# Computed electron affinity and minimum direct gap of single layers that contain sulfur

The table lists the electron affinity and minimum direct gap of 8 single layers that contain sulfur. All values were calculated with HSE06@PBE in GPAW 26.7.0. All crystal structures came from an earlier relaxation with PBEsol.

```
crystal   electron affinity (eV)  minimum direct gap (eV)
HgBiSe2S                     4.3                      1.6
BiPS3                        4.6                      1.6
Bi4Se5S                      4.8                      1.7
Hf4SeS7                      4.8                      1.9
HgPSeS2                      3.8                      2.7
SnPHS3                       3.4                      3.0
CdS                          4.1                      3.2
PbSO4                        2.9                      5.3
```

A larger minimum direct gap tended to go with a smaller electron affinity in this table. An example that did not follow was Hf4SeS7 against HgBiSe2S. The minimum direct gap was 1.9 eV for Hf4SeS7 and 1.6 eV for HgBiSe2S, yet the electron affinity of Hf4SeS7 (4.8 eV) was larger than that of HgBiSe2S (4.3 eV). The 3 crystals that contain bismuth averaged 4.6 eV in electron affinity, while all other crystals averaged 3.8 eV.